**Point defects in crystals that contain sulfur: maximum gap near the Fermi level, change in volume per atom and distance to the site's neighbours**

The table below holds calculated values of maximum gap near the Fermi level, change in volume per atom and distance to the site's neighbours for 11 point defects in crystals that contain sulfur. All of them come from r2SCAN runs in VASP 6.6.1.

| crystal | crystal structure | defect | max. gap near the Fermi level (eV) | change in volume (%) | mean distance to neighbours (Å) |
|---|---|---|---|---|---|
| Cd3HgS4 | P-43m | Cu-doped, cell of 32 atoms | 0.842 | -2.4 | 2.305 |
| YTlS2 | R-3m | 25% Sn | 0.589 | -0.6 | 2.720 |
| CdS | zinc blende | Ti-doped, cell of 32 atoms | 1.719 | -0.5 | 2.459 |
| Mg3HgSe2S2 | P3m1 | 25% As | 0.708 | 0.0 | 2.617 |
| MgS | P6_3mc | Se-doped, cell of 48 atoms | 3.998 | 0.6 | 2.535 |
| RuGeS | Pmn2_1 | 12.5% Mn | 0.277 | 0.7 | 2.434 |
| Cd2HgTe2S | P3m1 | I-doped, cell of 24 atoms | 0.214 | 1.9 | 3.109 |
| Cd3SeS2 | P3m1 | Cl-doped, cell of 24 atoms | 1.021 | 2.4 | 2.786 |
| K2S | antifluorite | Cl-doped, cell of 24 atoms | 2.438 | 3.0 | 3.375 |
| KYS2 | R-3m | 25% As | 0.630 | 3.1 | 2.978 |
| BeS | zinc blende | 12.5% Br | 2.298 | 3.6 | 2.497 |

The maximum gap near the Fermi level and the change in volume per atom show no clear relation in this table. The maximum gap near the Fermi level ranges from 0.214 eV for I-doped Cd2HgTe2S to 3.998 eV for Se-doped MgS. Crystals that contain mercury (3 of them) reach a mean maximum gap near the Fermi level of 0.588 eV, against 1.621 eV for the rest.